Results for films with (110) faces that contain chlorine: calculated surface energy and minimum direct gap

The table below lists the surface energy and minimum direct gap of 10 films with (110) faces that contain chlorine, calculated with PBEsol in VASP 6.6.1.

| crystal | crystal structure | film | surface energy (J/m²) | minimum direct gap (eV) |
|---|---|---|---|---|
| CuCl(110) | zinc blende | 9.4 Å | 0.0 | 1.105 |
| PbCl2(110) | fluorite | 9.8 Å | 0.2 | 3.583 |
| RbCl(110) | CsCl type | 11.0 Å | 0.2 | 4.316 |
| NaCl(110) | rock salt | 15.8 Å | 0.4 | 4.371 |
| CsCl(110) | CsCl type | 8.6 Å | 0.2 | 4.372 |
| Na2BrCl(110) | P4/mmm | 11.5 Å | 0.1 | 4.592 |
| Na3BrCl2(110) | I4/mmm | 8.6 Å | 0.2 | 4.717 |
| Li3ICl2(110) | I4/mmm | 8.2 Å | 0.1 | 4.969 |
| LiCl(110) | rock salt | 3.6 Å | 0.3 | 5.246 |
| Li2ClF(110) | P4/mmm | 11.8 Å | -0.1 | 6.404 |

For the crystals listed, minimum direct gap and surface energy appear to be unrelated, at least in any clear way.